## Crystals of three elements: volume per atom, density and minimum direct gap

The table below gives volume per atom, density and minimum direct gap for 13 crystals of three elements, all calculated with PBEsol using the unnamed plane-wave code.

```
crystal                    volume per atom (Å³)  density (g/cm³)  minimum direct gap (eV)
LiMnO2 (C2/m)                               9.2              4.3                     0.35
CrAgSe2 (R3m)                              20.2              6.5                     0.65
LaWN3 (R3c)                                12.6              9.6                     1.25
NaAuO2 (C2/m)                              13.4              7.8                     1.62
MgB2C2 (Pnnm)                               9.2              2.5                     1.70
SrLi4P2 (R-3m)                             17.3              2.4                     1.74
KNbO3 (cubic perovskite)                   12.7              4.7                     2.18
ZnGeO3 (R-3)                                9.9              6.2                     2.53
LiNbO3 (R-3c)                              10.6              4.6                     2.65
Ta3O7F (Cmmm)                              12.0              8.5                     2.91
RbOH (P2_1/m)                              16.4              3.5                     3.27
NaOH (P2_1)                                 9.7              2.3                     3.76
SrHfO3 (cubic perovskite)                  13.8              7.5                     3.90
```

In this set, minimum direct gap and density do not seem to be related in any clear way. Mean minimum direct gap: 2.57 eV for the 9 crystals that contain oxygen, 1.33 eV for all others.